### Density of states near the Fermi level and Fermi velocity for a set of crystals of space group R3m

Below are 9 crystals of space group R3m with their density of states near the Fermi level and Fermi velocity. I computed every value in VASP at the r2SCAN+rVV10 level. The geometries were relaxed with PBE in a separate step before I ran these calculations.

```
crystal  DOS within 0.2 eV of the Fermi level (states/eV per atom)  mean Fermi velocity (×10⁵ m/s)
SnPb3                                                          0.2                           7.708
Hg2AsF                                                         0.2                           4.880
VWCN                                                           0.4                           4.613
MgRuSb2                                                        0.7                           4.130
VGe2B                                                          0.5                           4.102
TiCrCN                                                         0.4                           3.790
MgRuP2                                                         0.8                           3.440
MgRuAs2                                                        0.9                           3.360
LiMnO2                                                         0.6                           1.483
```

The Fermi velocity ranges from 1.483 ×10⁵ m/s for LiMnO2 up to 7.708 ×10⁵ m/s for SnPb3. I see a tendency for crystals with a higher Fermi velocity to have a lower density of states near the Fermi level, with some exceptions. MgRuSb2 has a higher Fermi velocity than TiCrCN (4.130 ×10⁵ m/s against 3.790 ×10⁵ m/s), yet its density of states near the Fermi level is higher (0.7 states/eV per atom against 0.4 states/eV per atom). MgRuP2 and LiMnO2 also go against the tendency. MgRuP2 has the higher Fermi velocity (3.440 ×10⁵ m/s against 1.483 ×10⁵ m/s), yet its density of states near the Fermi level of 0.8 states/eV per atom is higher than that of LiMnO2, which is 0.6 states/eV per atom. Replacing one element by the next one down its group does not shift the Fermi velocity consistently in one direction: MgRuP2 3.440 ×10⁵ m/s, MgRuAs2 3.360 ×10⁵ m/s, MgRuSb2 4.130 ×10⁵ m/s.